## Computed formation energy, band gap and density for selected crystals of three elements

The values in the table were not taken from experiment but calculated with r2SCAN+D3(BJ) in the unnamed plane-wave code: they gave the formation energy, band gap and density of 14 crystals of three elements.

\begin{tabular}{lrrr}
\hline
crystal & formation energy (eV/atom) & band gap (eV) & density (g/cm³) \\
\hline
LiTi2Ag (P4mm) & 0.00 & 0.00 & 5.3 \\
In4BiSb3 (I4mm) & -0.03 & 0.00 & 7.3 \\
CuRuMo2 (Cmmm) & 0.16 & 0.00 & 10.7 \\
NbPS4 (I-4) & -0.50 & 0.00 & 2.9 \\
TaMo3S8 (P-6m2) & -1.11 & 0.00 & 5.5 \\
Ga3PN2 (Amm2) & -0.02 & 0.00 & 5.3 \\
Ti3GaN2 (P6\_3/mmc) & -1.59 & 0.00 & 5.8 \\
Hf2SeS3 (P-3m1) & -1.80 & 1.06 & 6.4 \\
Zr3SnO8 (Pm-3m) & -3.19 & 1.07 & 6.6 \\
GaAgO2 (R-3m) & -1.44 & 1.13 & 7.4 \\
Lu3InN4 (C2/m) & -1.60 & 1.25 & 11.1 \\
ScInS3 (P3m1) & -1.37 & 1.86 & 3.5 \\
ScTaO4 (C2/c) & -3.47 & 4.27 & 7.4 \\
PaRbF6 (Cmme) & -3.78 & 4.60 & 4.7 \\
\hline
\end{tabular}

The density was highest for Lu3InN4 and lowest for NbPS4, with values of 11.1 g/cm³ and 2.9 g/cm³. We found no clear connection between band gap and density among these crystals. For the 4 entries that contain sulfur, the mean density came to 4.6 g/cm³, whereas the other entries gave 7.2 g/cm³.